Calculated density and lattice parameter a for crystals of space group Pmm2

The table lists 6 crystals of space group Pmm2 with their density and lattice parameter a. We calculated these values with rVV10, using Quantum ESPRESSO 7.5. The mean atomic mass follows from the composition. It is not an output of the calculations.

| crystal | mean atomic mass (u) | density (g/cm³) | a (Å) |
|---|---|---|---|
| AlB3P2N2 | 18.7 | 2.3 | 2.818 |
| Al2B2AsN3 | 24.1 | 2.8 | 3.048 |
| AlB3As2N2 | 29.7 | 3.5 | 2.607 |
| Mo3SnTe8 | 118.9 | 7.0 | 3.671 |
| WMo3Te8 | 124.4 | 7.7 | 3.613 |
| PtMo3Te8 | 125.3 | 7.7 | 3.624 |

The lattice parameter a spans from 2.607 Å for AlB3As2N2 to 3.671 Å for Mo3SnTe8. Crystals with a higher mean atomic mass tend to have a larger lattice parameter a. The trend is not strict. Compare AlB3As2N2 with AlB3P2N2. The mean atomic mass is higher for AlB3As2N2 (29.7 u against 18.7 u). The lattice parameter a is smaller for AlB3As2N2 (2.607 Å against 2.818 Å). The 3 crystals that contain molybdenum have a mean lattice parameter a of 3.636 Å. The remaining crystals average 2.824 Å.